We calculated the minimum direct gap and effective electron mass of 7 crystals of three elements with PBEsol, using Elk, and collect the results in the table below. The crystal structures used in these calculations had been relaxed beforehand with r2SCAN. The mean atomic mass listed in the table is not a calculated quantity but follows directly from the chemical formula.

| crystal | minimum direct gap (eV) | electron mass (mₑ) | mean atomic mass (u) |
|---|---|---|---|
| CsBaH3 (cubic perovskite) | 1.971 | 0.49 | 54.65 |
| SrZrO3 (cubic perovskite) | 3.563 | 0.49 | 45.37 |
| SrHfO3 (cubic perovskite) | 3.889 | 0.46 | 62.82 |
| CsCaH3 (cubic perovskite) | 2.943 | 0.45 | 35.20 |
| ZrGeO4 (Cmmm) | 1.317 | 0.37 | 37.98 |
| K3AuO (Pm-3m) | 0.553 | 0.34 | 66.05 |
| TaRuP (half-Heusler) | 1.438 | 0.29 | 104.33 |

For the majority of entries, a crystal whose effective electron mass is larger than that of another also has a larger minimum direct gap. For CsBaH3 and SrHfO3 the trend is reversed: CsBaH3 has the larger effective electron mass of the two (0.49 mₑ against 0.46 mₑ), while its minimum direct gap is smaller (1.971 eV against 3.889 eV). Of all entries, the minimum direct gap is largest for SrHfO3, at 3.889 eV, and smallest for K3AuO, at 0.553 eV.